Data brief: change in volume per atom, distance to the site's neighbours and density of states near the Fermi level of point defects in crystals that contain calcium

Calculations with PBE in Quantum ESPRESSO gave the change in volume per atom, distance to the site's neighbours and density of states near the Fermi level of 8 point defects in crystals that contain calcium, which are listed in the table.

```
crystal      crystal structure                                           defect  change in volume (%)  mean distance to neighbours (Å)  DOS within 0.4 eV of the Fermi level (states/eV per atom)
Sr5Ca3                  I4/mmm                       Ba-doped, cell of 32 atoms                   1.3                             4.22                                                      1.292
Ca4InBi                   P4mm                       Na-doped, cell of 24 atoms                   0.2                             3.84                                                      0.625
Ca2Mg3Si                  R-3m                       Sb-doped, cell of 24 atoms                   2.1                             3.15                                                      0.614
CaPt2              cubic Laves                                         6.25% Au                   0.7                             2.76                                                      0.601
CaCo4O8                   R-3m                        P-doped, cell of 26 atoms                   0.3                             2.23                                                      0.586
CaLiCu4                   Cmmm  25% Zr, +0.5% biaxial strain in the (100) plane                  -1.2                             3.14                                                      0.497
Ca2P                      R-3m    25% O, −1% biaxial strain in the (0001) plane                  -5.2                             2.59                                                      0.485
Ca3Hf3Al2C2              P-4m2                                          16.7% W                  -2.8                             2.18                                                      0.461
```

Where the distance to the site's neighbours was larger, the density of states near the Fermi level was usually higher too. CaLiCu4 with 25% Zr (distance to the site's neighbours 3.14 Å, density of states near the Fermi level 0.497 states/eV per atom) and CaPt2 with 6.25% Au (distance to the site's neighbours 2.76 Å, density of states near the Fermi level 0.601 states/eV per atom) did not fit: the crystal with the larger distance to the site's neighbours had the lower density of states near the Fermi level. The highest density of states near the Fermi level in the table belonged to Ba-doped Sr5Ca3 (1.292 states/eV per atom), the lowest to Ca3Hf3Al2C2 with 16.7% W (0.461 states/eV per atom).